# Screening arsenic vacancies in crystals that contain phosphorus by maximum shift of a host atom and outward shift of the neighbours

The maximum shift of a host atom and outward shift of the neighbours shown below for 16 arsenic vacancies in crystals that contain phosphorus were calculated with PET-OMat-S, with every run done in UPET.

\begin{tabular}{lrrrr}
\hline
crystal & crystal structure & defect & max. shift of a host atom (Å) & mean outward shift of neighbours (Å) \\
\hline
Al5As4P & R3m & As vacancy (site 1 of 4), cell of 29 atoms & 0.19 & -0.19 \\
In4As3P & R3m & As vacancy (site 1 of 3), cell of 31 atoms & 0.14 & -0.13 \\
GaInAsP & P3m1 & As vacancy (next to 3 Ga and 1 In), cell of 31 atoms & 0.64 & -0.11 \\
In4Sb2AsP & Pm & As vacancy, cell of 31 atoms & 1.01 & -0.11 \\
Al4AsP3 & P-4m2 & As vacancy, +1.5\% biaxial strain in the (001) plane, cell of 31 atoms & 0.13 & -0.13 \\
Al4SbAs2P & Pm & As vacancy (site 2 of 2), cell of 31 atoms & 0.76 & -0.12 \\
Al6As5P & P3m1 & As vacancy (site 4 of 5), cell of 47 atoms & 0.31 & -0.15 \\
Ga4As3P & Pmm2 & As vacancy (site 2 of 2), cell of 31 atoms & 0.54 & -0.09 \\
Mg3AsP & Pmm2 & As vacancy, cell of 29 atoms & 0.12 & -0.01 \\
Ga3InAsP3 & P3m1 & As vacancy, cell of 31 atoms & 0.17 & -0.12 \\
GaIn3AsP3 & R3m & As vacancy, cell of 31 atoms & 0.27 & -0.17 \\
Al5In2As6P & Cm & As vacancy (site 2 of 6), cell of 27 atoms & 0.65 & -0.12 \\
In6As5P & P3m1 & As vacancy (site 2 of 5), cell of 35 atoms & 0.19 & -0.18 \\
Ga5As4P & Cm & As vacancy (site 1 of 4), cell of 29 atoms & 0.57 & -0.18 \\
Ga3As2P & P3m1 & As vacancy (site 1 of 4), cell of 35 atoms & 0.36 & -0.23 \\
GaIn3As2P2 & Amm2 & As vacancy (next to 4 In), cell of 31 atoms & 0.35 & -0.25 \\
\hline
\end{tabular}

The As vacancy in Mg3AsP and the As vacancy in In4Sb2AsP mark the lower and upper limits of the maximum shift of a host atom, with 0.12 Å and 1.01 Å respectively. Across the table, the outward shift of the neighbours does not follow the maximum shift of a host atom in any obvious way.